# Crystals that contain titanium compared by density of states near the Fermi level, density, volume per atom and formation energy

For 13 crystals that contain titanium, the density of states near the Fermi level, density, volume per atom and formation energy were calculated with r2SCAN+rVV10 in VASP, and the results are collected below.

| crystal | DOS within 0.2 eV of the Fermi level (states/eV per atom) | density (g/cm³) | volume per atom (Å³) | formation energy (eV/atom) |
|---|---|---|---|---|
| Ti3Ag (Cu3Au type) | 1.7 | 6.2 | 16.8 | 0.112 |
| TiNbSi2 (Heusler) | 0.9 | 5.4 | 15.2 | −0.204 |
| TiAl2Mo (P4/mmm) | 0.7 | 5.3 | 15.5 | −0.255 |
| TiPd7 (Fm-3m) | 1.0 | 11.1 | 14.8 | −0.328 |
| TiNbAl2 (P4/mmm) | 0.6 | 5.0 | 16.3 | −0.404 |
| TiAl3 (I4/mmm) | 0.4 | 3.4 | 15.6 | −0.439 |
| TiSnTe4 (P3m1) | 0.4 | 6.1 | 30.6 | −0.452 |
| Ti3Te4 (R-3m) | 0.8 | 6.0 | 25.9 | −0.536 |
| TiTe2 (P6_3mc) | 0.4 | 6.0 | 28.0 | −0.829 |
| TiTeSe (P-6m2) | 0.4 | 5.6 | 25.1 | −0.912 |
| Ti2MoSe6 (C2/m) | 0.6 | 5.8 | 21.3 | −1.013 |
| ZrTiN2 (P-6m2) | 0.3 | 6.4 | 10.8 | −1.914 |
| TiBiO3 (cubic perovskite) | 0.5 | 8.3 | 12.1 | −2.237 |

At 1.7 states/eV per atom, the density of states near the Fermi level of Ti3Ag is the highest in the table. At the other end stands ZrTiN2, whose density of states near the Fermi level of 0.3 states/eV per atom is the lowest. On the whole, the formation energy is higher where the density of states near the Fermi level is higher, although the rule is not strict. Ti2MoSe6 and TiAl3 provide a counterexample. The density of states near the Fermi level of Ti2MoSe6 is higher (0.6 states/eV per atom against 0.4 states/eV per atom), but the formation energy of Ti2MoSe6 is lower (−1.013 eV/atom against −0.439 eV/atom).